The work function and surface energy below are computed values. We got them with PBE in VASP, for 9 films that contain copper.

```
crystal	crystal structure	film	work function (eV)	surface energy (J/m²)
CuAuSn8(010)	C222	6.1 Å	3.7	0.3
BaSrCuO3(100)	Pmmn	3.7 Å	1.4	0.7
Cu3Sb(100)	Pmmn	8.6 Å	4.3	0.7
AlCu(10-11)	R-3m	7.2 Å	4.3	0.9
CuAu(110)	P4/mmm	10.3 Å	4.8	1.1
ZnCu2(100)	C2/m	11.8 Å	4.3	1.3
Al6CuPt2(10-10)	P-3m1	7.2 Å	4.4	1.5
Al2CuRu(110)	Cmme	6.5 Å	4.7	1.6
Co3Cu2(001)	Immm	19.0 Å	4.5	1.7
```

Which crystal has the highest surface energy? That's Co3Cu2(001), at 1.7 J/m². The lowest belongs to CuAuSn8(010), at 0.3 J/m². Put the work function next to the surface energy. Mostly, when one goes up, so does the other. The trend isn't perfect. Compare CuAu(110) with Al6CuPt2(10-10). Work function: 4.8 eV and 4.4 eV. Surface energy: 1.1 J/m² and 1.5 J/m². So CuAu(110) has the larger work function, but its surface energy is lower.